# Calculated density of states near the Fermi level and work function of films that contain gallium

Below are density of states near the Fermi level and work function of 7 films that contain gallium, all computed with PBE+D3(BJ) in VASP 6.6.1. Before these calculations, each structure was relaxed with PBEsol.

\begin{tabular}{lrrrr}
\hline
crystal & crystal structure & film & DOS within 0.2 eV of the Fermi level (states/eV per atom) & work function (eV) \\
\hline
SrGaCu2(11-20) & R-3m & 6.4 Å & 0.634 & 3.44 \\
Li2AlGa2As(11-20) & P3m1 & 8.5 Å & 0.152 & 3.84 \\
Ga13C2(11-20) & R-3m & 7.6 Å & 0.273 & 4.07 \\
GaSn2Bi3(001) & – & 10 Å, Ga at the surface & 0.484 & 4.12 \\
Ga4In2Au3(10-10) & P-3m1 & 7.7 Å & 0.450 & 4.14 \\
Ga2BSb2As(100) & Imm2 & 5.9 Å & 0.236 & 4.68 \\
Ga10Sn3C2(0001) & – & 12 Å, Sn at the surface & 0.478 & 4.69 \\
\hline
\end{tabular}

No clear link between density of states near the Fermi level and work function appears here. The work function is largest for Ga10Sn3C2(0001), at 4.69 eV, and smallest for SrGaCu2(11-20), at 3.44 eV.